**Table of density of states near the Fermi level and work function for films with (001) faces**

We calculate the density of states near the Fermi level and work function of 7 films with (001) faces with PBEsol, using VASP, and collect the results in the table below. The crystal structures were relaxed with LDA before these calculations.

```json
[
  {"crystal": "Lu2Hf3Ge10(001)", "crystal structure": "–", "film": "9 Å, Lu at the surface", "DOS within 0.2 eV of the Fermi level (states/eV per atom)": 0.5, "work function (eV)": 3.884},
  {"crystal": "Ni3Sn2Sb2(001)", "crystal structure": "C2/m", "film": "15.1 Å", "DOS within 0.2 eV of the Fermi level (states/eV per atom)": 0.4, "work function (eV)": 4.222},
  {"crystal": "VSi2(001)", "crystal structure": "Fddd", "film": "6.2 Å", "DOS within 0.2 eV of the Fermi level (states/eV per atom)": 1.1, "work function (eV)": 4.255},
  {"crystal": "HfGe2(001)", "crystal structure": "–", "film": "9 Å, Hf at the surface", "DOS within 0.2 eV of the Fermi level (states/eV per atom)": 0.4, "work function (eV)": 4.281},
  {"crystal": "RhSn(001)", "crystal structure": "P2_13", "film": "10.2 Å", "DOS within 0.2 eV of the Fermi level (states/eV per atom)": 0.5, "work function (eV)": 4.449},
  {"crystal": "Be3Cu(001)", "crystal structure": "C2/m", "film": "19.3 Å", "DOS within 0.2 eV of the Fermi level (states/eV per atom)": 0.2, "work function (eV)": 4.497},
  {"crystal": "RhRu2(001)", "crystal structure": "C2/c", "film": "8.5 Å", "DOS within 0.2 eV of the Fermi level (states/eV per atom)": 1.2, "work function (eV)": 5.213}
]
```

In this table the density of states near the Fermi level does not follow the work function in any clear way.